# Band gaps in crystals of space group P2/m, calculated values

This entry gives band gaps for 8 crystals of space group P2/m. The values come from HSE06 calculations in VASP. The crystal structures come from an earlier relaxation with r2SCAN. The mean atomic mass is not a calculated result. It follows from the formula.

| crystal | band gap (eV) | mean atomic mass (u) |
|---|---|---|
| Sc2AlGa3N6 | 1.8 | 34.2 |
| Y6ScGaN8 | 1.3 | 47.5 |
| ZrHf3O8 | 5.4 | 62.9 |
| ZrHf3S8 | 1.3 | 73.6 |
| NbMoAs4 | 0.0 | 81.4 |
| ZrHf3Se8 | 0.7 | 104.9 |
| PtSnSe4 | 0.0 | 104.9 |
| Lu4Sb2AsP | 0.0 | 131.2 |

The series ZrHf3O8 5.4 eV, ZrHf3S8 1.3 eV, ZrHf3Se8 0.7 eV replaces one element by the next one down its group. The band gap decreases every time. A larger band gap mostly goes with a lower mean atomic mass in this table. An example that breaks the trend is ZrHf3Se8, whose band gap of 0.7 eV is larger than the 0.0 eV of NbMoAs4, but whose mean atomic mass of 104.9 u is higher than the 81.4 u of NbMoAs4. The 3 crystals that contain zirconium have a mean band gap of 2.5 eV. The others have a mean band gap of 0.6 eV.

Some of these crystals exist only on paper. Calculations of this kind cannot tell which ones can be made.